# On the density and volume per atom of crystals of two elements

We calculated the density and volume per atom of 6 crystals of two elements with OLYP, running ABACUS, and the values are set out in the table below. The mean atomic mass was derived from the formula of each crystal rather than from the calculations.

```
crystal,structure,mean atomic mass (u),density (g/cm³),volume per atom (Å³)
CdTe,zinc blende,120.0,5.22,38.1
PbTe,rock salt,167.4,7.53,36.9
InAs,zinc blende,94.9,5.17,30.5
InP,zinc blende,72.9,4.50,26.9
GaP,zinc blende,50.3,3.93,21.2
BN,zinc blende,12.4,3.56,5.8
```

In most cases, a crystal with a larger volume per atom than another also had a higher density. One exception was CdTe: its volume per atom was larger than that of PbTe (38.1 Å³ against 36.9 Å³), yet its density, 5.22 g/cm³, was lower than the 7.53 g/cm³ of PbTe.

The densities reported here were calculated by dividing the mean atomic mass, in u, by the volume per atom, in Å³, and multiplying by 1.6605 to arrive at g/cm³. Of all the crystals listed, CdTe had the largest volume per atom and BN the smallest.